Computed densities of states near the Fermi level for a set of crystals of space group Amm2

The table below lists the densities of states near the Fermi level of 7 crystals of space group Amm2, calculated with vdW-DF-cx in SIESTA. All structures were first relaxed with PBEsol and then used unchanged in the calculations. The mean atomic mass in the table is not a calculated result but follows directly from the chemical formula.

<table>
<tr><th>crystal</th><th>DOS within 0.2 eV of the Fermi level (states/eV per atom)</th><th>mean atomic mass (u)</th></tr>
<tr><td>Zr2NiPt</td><td>0.60</td><td>109.06</td></tr>
<tr><td>Pd5PtGe3</td><td>0.24</td><td>105.01</td></tr>
<tr><td>TaNbRuN3</td><td>0.36</td><td>69.49</td></tr>
<tr><td>TaNbVN3</td><td>0.14</td><td>61.14</td></tr>
<tr><td>TiTaNbN3</td><td>0.49</td><td>60.62</td></tr>
<tr><td>TiTaSi4</td><td>0.43</td><td>56.86</td></tr>
<tr><td>TiVSi4</td><td>0.50</td><td>35.19</td></tr>
</table>

No clear trend links the mean atomic mass to the density of states near the Fermi level across this set. The 3 crystals that contain titanium have a mean density of states near the Fermi level of 0.47 states/eV per atom, compared with 0.33 states/eV per atom for the rest.